The table below lists the minimum direct gap, electron affinity and ionisation energy of 10 sheets that contain antimony. I calculate all values with SCAN in VASP. Before these calculations, PBE+D3(BJ) serves to relax the crystal structures.

```
crystal              form  minimum direct gap (eV)  electron affinity (eV)  ionisation energy (eV)
SbBr3            2 layers                     2.61                   4.306                    6.88
AgSbBr4          3 layers                     1.58                   4.727                    6.31
Sb2S3        single layer                     1.52                   4.778                    6.30
BiSbTeSe2    single layer                     1.25                   4.731                    5.77
Bi2Sb2Te3S3  single layer                     1.22                   4.713                    5.58
BiSbTe2Se    single layer                     1.17                   4.341                    5.23
Sb2Se3           2 layers                     1.03                   4.263                    5.12
BiSbTe3      single layer                     1.01                   4.308                    5.20
Sb4Te3Se3    single layer                     0.99                   4.522                    5.23
Sb6Te8S          2 layers                     0.50                   4.398                    4.85
```

The minimum direct gap ranges from 0.50 eV for Sb6Te8S up to 2.61 eV for SbBr3. The ionisation energy and the minimum direct gap mostly go together. A higher ionisation energy usually comes with a larger minimum direct gap. Sb4Te3Se3 and Sb2Se3 go against this: Sb4Te3Se3 has the higher ionisation energy (5.23 eV against 5.12 eV), yet its minimum direct gap is smaller, 0.99 eV against 1.03 eV. The mean minimum direct gap is 1.02 eV among the crystals that contain tellurium (there are 6) and 1.69 eV among the others.